Comparison of Poisson's ratio, Debye temperature and density across crystals of space group Pm

The values of Poisson's ratio, Debye temperature and density shown here for 8 crystals of space group Pm come from MACE-MPA-0 calculations carried out in MACE 0.3.16. The mean atomic mass was worked out from the formula of each crystal, not from the calculations.

```
crystal	mean atomic mass (u)	Poisson's ratio	elastic Debye temperature (K)	density (g/cm³)
Ti4Ni3RuSi4	48	0.292	512	5.905
Al4Te2SeS	59	0.293	227	3.379
ZrNbSi2	60	0.258	522	6.060
Ti5NiSiPbB	60	0.283	431	6.597
CoNiPt2Si4	78	0.305	403	9.498
Ga3InSb3P	90	0.289	233	5.151
Mg2GaIn2Hg	91	0.426	113	6.595
NiAg2Sn	98	0.396	166	9.420
```

On the whole, crystals with a higher Poisson's ratio have a lower Debye temperature, though the trend is not strict. One exception is Ti4Ni3RuSi4 against Ti5NiSiPbB: Ti4Ni3RuSi4 has the higher Poisson's ratio (0.292 against 0.283), yet its Debye temperature is higher, at 512 K compared with 431 K. Averaged over the 4 entries that contain silicon, the Poisson's ratio comes to 0.284, against 0.351 for the remaining crystals.